The table lists the lattice parameter a, Young's modulus and formation energy of 11 crystals with the rock-salt structure. All values were calculated with SevenNet-0 in SevenNet.

```
crystal	a (Å)	Young's modulus (GPa)	formation energy (eV/atom)
RbCl	6.713	18	-2.02
BaSe	6.654	51	-2.11
ScBi	6.047	44	-0.69
PbS	6.010	59	-0.54
ZrGe	5.507	81	-0.74
HfGe	5.430	89	-0.59
NiS	4.740	59	-0.12
CoS	4.678	108	-0.12
ZrN	4.616	271	-1.71
MoC	4.379	108	0.03
GaN	4.278	260	-0.10
```

Of all entries, MoC has the highest formation energy (0.03 eV/atom) and BaSe the lowest formation energy (-2.11 eV/atom). Where the formation energy is higher, the lattice parameter a is usually smaller. PbS and ZrN go against this. PbS has the higher formation energy (-0.54 eV/atom against -1.71 eV/atom), yet its lattice parameter a is larger (6.010 Å against 4.616 Å). The mean formation energy is -0.26 eV/atom among the 3 crystals that contain sulfur and -0.99 eV/atom among the others.